Listed here are the ionisation energy, band gap and electron affinity of 17 films that contain phosphorus, each value calculated with HSE06 in VASP 6.6.1. Before the calculations, the crystal structures had been relaxed with PBEsol.

| crystal | crystal structure | film | ionisation energy (eV) | band gap (eV) | electron affinity (eV) |
|---|---|---|---|---|---|
| Al2PN(11-20) | P3m1 | 3.5 Å | 6.37 | 3.5 | 2.8 |
| Al3AsP2(100) | Imm2 | 3.9 Å | 6.41 | 3.0 | 3.4 |
| Al5As4P(100) | I-4m2 | 4.0 Å | 6.12 | 2.7 | 3.4 |
| AlBP2(11-20) | R3m | 3.5 Å | 6.15 | 2.4 | 3.8 |
| In3As2P(100) | Imm2 | 4.3 Å | 5.58 | 2.3 | 3.3 |
| AlGa2AsP2(010) | Cm | 7.8 Å | 5.82 | 1.9 | 3.9 |
| In5As2P3(100) | I-4m2 | 8.4 Å | 5.47 | 1.8 | 3.7 |
| AlGa4As3P2(11-20) | R3m | 7.9 Å | 5.60 | 1.7 | 3.9 |
| AlGaInP3(11-20) | P3m1 | 9.9 Å | 5.85 | 1.7 | 4.2 |
| Al6As5P(010) | Cm | 18.0 Å | 5.85 | 1.6 | 4.2 |
| NaLi5P2(11-20) | P3m1 | 6.5 Å | 3.78 | 1.5 | 2.2 |
| Al4SbAs2P(010) | Cm | 10.2 Å | 5.67 | 1.3 | 4.4 |
| Al5InP6(010) | Cm | 5.9 Å | 6.13 | 1.2 | 5.0 |
| B2PN(11-20) | R3m | 8.7 Å | 5.25 | 1.1 | 4.2 |
| Al2InP3(010) | Imm2 | 5.9 Å | 6.00 | 1.0 | 5.0 |
| GaInAsP(11-20) | R3m | 6.1 Å | 5.47 | 0.9 | 4.5 |
| Ga2InSb2P(010) | Imm2 | 8.6 Å | 4.79 | 0.8 | 4.0 |

In most pairs of crystals, the one with the larger electron affinity has the smaller band gap. I note AlBP2(11-20) and NaLi5P2(11-20) as one departure from the rule. The electron affinity of AlBP2(11-20) (3.8 eV) is larger than that of NaLi5P2(11-20) (2.2 eV), and still its band gap, 2.4 eV, is larger than 1.5 eV.